# Elastic constant C12 and shear modulus for a set of crystals of two elements

The table lists elastic constant C12 and shear modulus for 13 crystals of two elements. All values were calculated with MS2 in VASP.

| crystal | C12 (GPa) | shear modulus (GPa) |
|---|---|---|
| GaN (rock salt) | 173 | 157.1 |
| AlRh (CsCl type) | 161 | 106.2 |
| AlNi (CsCl type) | 154 | 81.9 |
| GaN (wurtzite) | 142 | 113.9 |
| HfN (rock salt) | 118 | 165.9 |
| HfC (rock salt) | 106 | 199.4 |
| ScAl (CsCl type) | 72 | 47.8 |
| GaAs (zinc blende) | 57 | 37.9 |
| InAs (zinc blende) | 45 | 22.8 |
| SiPb (zinc blende) | 36 | 26.5 |
| InSb (zinc blende) | 34 | 18.4 |
| MgTe (wurtzite) | 31 | 13.3 |
| PbS (rock salt) | 17 | 33.1 |

HfC and MgTe mark the two ends of the shear modulus range. The value is 199.4 GPa for HfC and 13.3 GPa for MgTe. The shear modulus and the elastic constant C12 tend to increase together in this table.

The tendency does not hold for HfC and AlRh. Here HfC has the higher shear modulus, 199.4 GPa against 106.2 GPa, but a lower elastic constant C12, 106 GPa against 161 GPa. Averaged over the 3 crystals that contain nitrogen, the shear modulus is 145.6 GPa. Over the remaining crystals it is 58.7 GPa.